I calculated the cohesive energies of 15 crystals with the zinc-blende structure with RPA@HF, using VASP, and collected the results in the following table. The crystal structures used here had been relaxed beforehand with AFQMC. The column with the mean atomic mass was added from the formulas and was not an output of the calculations.

| crystal | cohesive energy (eV/atom) | mean atomic mass (u) |
|---|---|---|
| SiC | 6.107 | 20 |
| BeO | 5.993 | 13 |
| GeC | 5.032 | 42 |
| BP | 4.931 | 21 |
| BeS | 4.397 | 21 |
| SiGe | 3.966 | 50 |
| AlAs | 3.534 | 51 |
| MgSe | 3.383 | 52 |
| GaP | 3.371 | 50 |
| BeTe | 3.294 | 68 |
| GaAs | 3.000 | 72 |
| InP | 2.994 | 73 |
| ZnSe | 2.609 | 72 |
| CdSe | 2.330 | 96 |
| ZnTe | 2.196 | 96 |

- The cohesive energy ranged from 2.196 eV/atom for ZnTe to 6.107 eV/atom for SiC.
- When the crystals were compared, those with a higher mean atomic mass mostly had a lower cohesive energy.
- GeC and BeS went against this. With 42 u, GeC had a higher mean atomic mass than BeS, which had 21 u. Even so, the cohesive energy of GeC, 5.032 eV/atom, was higher than that of BeS, 4.397 eV/atom.